Listed are 17 crystals that contain calcium with their band gaps, as calculated with MS2 in VASP. The underlying structures come from a prior relaxation with PBEsol. The mean atomic mass is not a calculated result but follows from the formula.

<table>
<tr><th>crystal</th><th>mean atomic mass (u)</th><th>band gap (eV)</th></tr>
<tr><td>CaHfO3 (cubic perovskite)</td><td>53.3</td><td>4.00</td></tr>
<tr><td>CaSnO3 (R-3)</td><td>41.4</td><td>3.39</td></tr>
<tr><td>Ca2ZnCl2O2 (I4/mmm)</td><td>35.5</td><td>2.19</td></tr>
<tr><td>SrCaNF (R3m)</td><td>40.2</td><td>2.02</td></tr>
<tr><td>Ca2CrCl2O2 (I4/mmm)</td><td>33.6</td><td>1.59</td></tr>
<tr><td>CaTi2SnO6 (Fm-3m)</td><td>35.1</td><td>1.58</td></tr>
<tr><td>Ca4SbPO (I4mm)</td><td>47.0</td><td>1.44</td></tr>
<tr><td>Ca3SbN (Pm-3m)</td><td>51.2</td><td>0.55</td></tr>
<tr><td>Ca6TeCN2 (P4/mmm)</td><td>40.8</td><td>0.41</td></tr>
<tr><td>SrCaCd4Sb4 (P-3m1)</td><td>106.4</td><td>0.22</td></tr>
<tr><td>Ca3Ru2 (P4_132)</td><td>64.5</td><td>0.00</td></tr>
<tr><td>CaZn5 (P6/mmm)</td><td>61.2</td><td>0.00</td></tr>
<tr><td>Ca3TlN (Pm-3m)</td><td>67.7</td><td>0.00</td></tr>
<tr><td>CaLa3In4 (I4mm)</td><td>114.5</td><td>0.00</td></tr>
<tr><td>CaNi2Si2 (I4/mmm)</td><td>42.7</td><td>0.00</td></tr>
<tr><td>CaZn3Cu2 (Cmmm)</td><td>60.6</td><td>0.00</td></tr>
<tr><td>CaCu5 (P6/mmm)</td><td>59.6</td><td>0.00</td></tr>
</table>

Where the band gap is larger, the mean atomic mass is mostly lower. An exception: the band gap of CaHfO3 is larger than that of CaTi2SnO6 (4.00 eV against 1.58 eV), whereas its mean atomic mass is higher (53.3 u against 35.1 u). Separating the 6 crystals that contain oxygen gives a mean band gap of 2.37 eV for them and 0.29 eV for the rest.